For 13 films with (11-20) faces that contain selenium we collect here the band gap and mean nearest-neighbour distance, obtained from calculations with PBEsol in GPAW 26.7.0.

```
crystal            crystal structure                    film  band gap (eV)  mean nearest-neighbour distance (Å)
Zn3SeS2(11-20)                  P3m1                   5.8 Å            2.2                                 2.29
Cd2SnTeSe2(11-20)               P3m1                   4.2 Å            1.9                                 2.63
Zn3TeSeS(11-20)                 P3m1                   8.1 Å            1.9                                 2.37
Cd2TeSe(11-20)                   R3m                   6.7 Å            1.4                                 2.63
MnZnSe2(11-20)                  P3m1                   4.0 Å            0.9                                 2.39
InAgSe2(11-20)                  P3m1                   6.4 Å            0.8                                 2.54
Y2SeC(11-20)                       –  7 Å, Se at the surface            0.7                                 2.42
Sn2SeS(11-20)                   R-3m                   8.3 Å            0.7                                 2.67
Y4TeSeC2(11-20)                    –  7 Å, Te at the surface            0.7                                 2.46
GeSnTeSe(11-20)                  R3m                   8.3 Å            0.6                                 2.68
Pb2TeSe(11-20)                  R-3m                   6.7 Å            0.0                                 3.01
Sn2TeSe(11-20)                  R-3m                   6.5 Å            0.0                                 2.92
ScSe(11-20)                NiAs type                   3.7 Å            0.0                                 2.61
```

The mean nearest-neighbour distance and the band gap broadly run against each other: where the mean nearest-neighbour distance is larger, the band gap is usually smaller. The tendency breaks down for Cd2SnTeSe2(11-20) and Y2SeC(11-20): Cd2SnTeSe2(11-20) has the larger mean nearest-neighbour distance of the two (2.63 Å against 2.42 Å), yet its band gap (1.9 eV) is larger than that of Y2SeC(11-20) (0.7 eV). The pair of Cd2TeSe(11-20) and Y4TeSeC2(11-20) also runs against the trend. The mean nearest-neighbour distance of Cd2TeSe(11-20) is larger, at 2.63 Å compared with 2.46 Å for Y4TeSeC2(11-20), but its band gap of 1.4 eV is larger than the 0.7 eV found for Y4TeSeC2(11-20). With a mean nearest-neighbour distance of 2.63 Å for Cd2SnTeSe2(11-20) and 2.61 Å for ScSe(11-20), the two crystals are close in this respect, but their band gap values of 1.9 eV and 0.0 eV are clearly apart. The mean nearest-neighbour distance spans a range from 2.29 Å for Zn3SeS2(11-20) to 3.01 Å for Pb2TeSe(11-20).